# A comparison of crystals that contain copper by volume per atom and density of states near the Fermi level

I used Quantum ESPRESSO with vdW-DF3-opt1 to calculate the volume per atom and density of states near the Fermi level for 9 crystals that contain copper. The table gives the values I obtained.

```
crystal,structure,volume per atom (Å³),DOS within 0.2 eV of the Fermi level (states/eV per atom)
Al2CuPt3,P4/mmm,13.985,0.291
Cu3SbS4,I-42m,19.191,0.301
SrCu2O3,Cmmm,13.007,0.311
Cu3SbSe4,I-42m,22.378,0.353
Cu3SbTe4,I-42m,27.694,0.404
ZrCuGe2,P4/nmm,16.182,0.422
Al2Ni3Cu,P4/mmm,11.420,0.504
ZnCu3S4,P-43m,17.526,0.649
Al2CuRu3,P4/mmm,13.046,1.124
```

I could not find any clear relation between the density of states near the Fermi level and the volume per atom in this table. The density of states near the Fermi level ranges from 0.291 states/eV per atom for Al2CuPt3 to 1.124 states/eV per atom for Al2CuRu3. I also looked at the series Cu3SbS4 0.301 states/eV per atom, Cu3SbSe4 0.353 states/eV per atom, Cu3SbTe4 0.404 states/eV per atom. Here a single element is replaced by the next one down its group, and each replacement raises the density of states near the Fermi level. I split the table into the 3 crystals that contain aluminium and the rest. The first group has a mean density of states near the Fermi level of 0.640 states/eV per atom, the second one of 0.407 states/eV per atom.